This table gives calculated work function and density of states near the Fermi level for 7 films that contain lanthanum. The calculations used optB86b-vdW and were run in VASP. The calculations start from structures previously relaxed with PBEsol.

```json
[
  {"crystal": "LaAl3Cu(100)", "crystal structure": "–", "film": "8 Å, Cu at the surface", "work function (eV)": 4.07, "DOS within 0.2 eV of the Fermi level (states/eV per atom)": 0.633},
  {"crystal": "LaCoSi(100)", "crystal structure": "P4/nmm", "film": "8.0 Å", "work function (eV)": 3.18, "DOS within 0.2 eV of the Fermi level (states/eV per atom)": 0.576},
  {"crystal": "Th8La2Al5(101)", "crystal structure": "–", "film": "11 Å, La at the surface", "work function (eV)": 3.08, "DOS within 0.2 eV of the Fermi level (states/eV per atom)": 1.235},
  {"crystal": "La2Al6NiCu(100)", "crystal structure": "–", "film": "8 Å, Ni at the surface", "work function (eV)": 4.01, "DOS within 0.2 eV of the Fermi level (states/eV per atom)": 0.693},
  {"crystal": "LaCo2As2(101)", "crystal structure": "I4/mmm", "film": "3.7 Å", "work function (eV)": 4.71, "DOS within 0.2 eV of the Fermi level (states/eV per atom)": 0.941},
  {"crystal": "LaNiBP(100)", "crystal structure": "P4/nmm", "film": "12.1 Å", "work function (eV)": 3.55, "DOS within 0.2 eV of the Fermi level (states/eV per atom)": 0.381},
  {"crystal": "La2Al6CoCu(100)", "crystal structure": "–", "film": "8 Å, Co at the surface", "work function (eV)": 4.02, "DOS within 0.2 eV of the Fermi level (states/eV per atom)": 0.704}
]
```

Of the crystals listed, Th8La2Al5(101) has the highest density of states near the Fermi level, at 1.235 states/eV per atom, and LaNiBP(100) has the lowest, at 0.381 states/eV per atom. Within this set, the work function does not follow the density of states near the Fermi level in any recognizable way.